Elastic constant C11, elastic constant C33 and transverse speed of sound for crystals of space group P4/mmm

We calculated the elastic constant C11, elastic constant C33 and transverse speed of sound of 7 crystals of space group P4/mmm with PBEsol, using VASP, and the results are listed below.

```
crystal	C11 (GPa)	C33 (GPa)	transverse speed of sound (km/s)
Re3W	573.0	478.9	2.468
RbScHf2O6	307.8	381.4	3.507
PdRuSi2	322.9	242.9	2.636
CaMg2BiN	125.1	140.8	3.129
Ca6SiSnO2	132.7	128.2	3.936
BaSrPCl	68.1	109.0	2.426
RbTlH2	58.1	68.6	1.377
```

If you compare pairs of crystals, the one with the higher elastic constant C11 mostly also has the higher elastic constant C33. The tendency does not hold for PdRuSi2 and RbScHf2O6. The elastic constant C11 of PdRuSi2 is 322.9 GPa and that of RbScHf2O6 is 307.8 GPa, but the elastic constant C33 of PdRuSi2 (242.9 GPa) is lower than that of RbScHf2O6 (381.4 GPa). Re3W comes out on top in elastic constant C11, at 573.0 GPa, while RbTlH2 sits at the bottom with 58.1 GPa.